The change in volume per atom, distance to the site's neighbours and gap between filled and empty levels of molybdenum-doped crystals that contain oxygen

Calculations with VASP 6.6.1 at the PBE level furnish the change in volume per atom, distance to the site's neighbours and gap between filled and empty levels of the 9 molybdenum-doped crystals that contain oxygen collected in the following table.

```
crystal     crystal structure                      defect  change in volume (%)  mean distance to neighbours (Å)  gap between filled and empty levels (eV)
LiTaO3                    R3c  Mo-doped, cell of 40 atoms                -0.403                            1.980                                      0.00
KNbO3                     R3m  Mo-doped, cell of 35 atoms                -0.499                            1.897                                      0.00
Ba3Ta2CdO9              P-3m1  Mo-doped, cell of 30 atoms                -0.643                            2.003                                      0.00
AlIn3O6                    R3  Mo-doped, cell of 40 atoms                -0.195                            2.122                                      0.00
HfWO5                    Pmma  Mo-doped, cell of 28 atoms                -0.198                            1.915                                      0.05
WO3                      Cmcm  Mo-doped, cell of 32 atoms                 0.173                            1.940                                      1.34
Li2TiWO6                   R3  Mo-doped, cell of 40 atoms                 0.023                            1.950                                      2.74
CaWO4                  I4_1/a  Mo-doped, cell of 24 atoms                -0.123                            1.789                                      3.64
Na2WO4                 spinel  Mo-doped, cell of 28 atoms                -0.260                            1.787                                      4.47
```

A mean gap between filled and empty levels of 2.45 eV is found for the 5 crystals that contain tungsten, and one of 0.00 eV for the remaining crystals. A larger gap between filled and empty levels tends to go with a smaller distance to the site's neighbours in this table. Compare Mo-doped Li2TiWO6 with Mo-doped KNbO3: the gap between filled and empty levels is larger for Mo-doped Li2TiWO6 (2.74 eV, against 0.00 eV), whereas the distance to the site's neighbours is larger (1.950 Å, against 1.897 Å).